Static permittivity, refractive index, bulk modulus and formation energy in a set of crystals that contain selenium

The following table gives calculated values for the static permittivity, refractive index, bulk modulus and formation energy of 13 crystals that contain selenium. All values come from PBE calculations performed in VASP.

| crystal | static relative permittivity | long-wavelength refractive index | bulk modulus (GPa) | formation energy (eV/atom) |
|---|---|---|---|---|
| K8SeO3 (Pm-3m) | 12 | 1.822 | 22 | -0.9817 |
| Mg2SeS (P-4m2) | 7 | 2.084 | 50 | -1.3287 |
| Mg4TeSe2S (P3m1) | 8 | 2.189 | 43 | -1.1752 |
| Mg3ZnSe4 (Cm) | 8 | 2.281 | 47 | -1.1103 |
| MgCdSeS (P3m1) | 9 | 2.301 | 49 | -0.9789 |
| Ba4TeSe3 (Pm-3m) | 15 | 2.330 | 34 | -1.9902 |
| Mg2ZnCdSe4 (P-42m) | 9 | 2.421 | 48 | -0.9491 |
| TaCu3SeS3 (R3m) | 6 | 2.490 | 38 | -0.6007 |
| Mg2Zn2TeSe3 (Fmm2) | 9 | 2.493 | 47 | -0.8777 |
| ZnAl2Se4 (I-4) | 9 | 2.509 | 38 | -0.8334 |
| Zn3SeS2 (P3m1) | 10 | 2.528 | 65 | -0.7605 |
| NbCu3SeS3 (R3m) | 7 | 2.555 | 37 | -0.6026 |
| VCu3SeS3 (R3m) | 8 | 2.713 | 40 | -0.5862 |

The values of the bulk modulus and the static permittivity vary independently of each other in this table, as far as can be seen. Splitting the table into the 5 crystals that contain zinc and the remainder gives mean bulk moduli of 49 GPa and 39 GPa, respectively. Replacing one element by its heavier congeners gives VCu3SeS3 40 GPa, NbCu3SeS3 37 GPa, TaCu3SeS3 38 GPa, and the bulk modulus changes direction along the way. Among the crystals in the table, Zn3SeS2 has the highest bulk modulus, at 65 GPa, while K8SeO3 has the lowest, at 22 GPa. The calculations say nothing about whether all of these crystals can be prepared, and some of them have so far existed only on paper.